Using SevenNet at the SevenNet-l3i5 level, we have calculated the transverse speed of sound, longitudinal speed of sound and density of 13 crystals that contain magnesium, and the table below sets them side by side.

```
crystal       structure  transverse speed of sound (km/s)  longitudinal speed of sound (km/s)  density (g/cm³)
Mg2GaInO5      P6_3/mmc                             3.267                                 6.5             4.75
MgSnP2             P3m1                             2.545                                 4.9             3.30
MgZnSi2O6          P2/m                             3.314                                 7.3             4.09
MgHfAs2           I-42d                             1.407                                 3.6             5.22
MgZnCd3Te5           Cm                             1.594                                 3.2             5.11
Mg6Se5S              R3                             2.422                                 4.8             3.01
MgZnCdO3             Cm                             2.515                                 5.5             5.04
Rb2LuYMg8Sb8       C2/m                             1.985                                 3.7             4.41
MgSiN2             P3m1                             4.739                                 9.2             2.98
Mg4Zn3O7             Cm                             4.041                                 7.4             4.87
MgZnCd2Hg2O6         Cm                             1.723                                 4.2             7.08
MgCd2Hg3O6           Cm                             1.360                                 3.6             7.75
Mg3CdCu2Te6          Pm                             1.552                                 3.2             4.66
```

The table suggests that the transverse speed of sound generally follows the longitudinal speed of sound: crystals whose longitudinal speed of sound is higher mostly have a transverse speed of sound that is higher too. The tendency does not hold for MgHfAs2 and MgZnCd3Te5. With a higher longitudinal speed of sound (3.6 km/s against 3.2 km/s), MgHfAs2 still has a lower transverse speed of sound (1.407 km/s against 1.594 km/s). Splitting the table into the 5 crystals that contain cadmium and those that do not, we find mean values of the transverse speed of sound of 1.749 km/s and 2.965 km/s respectively.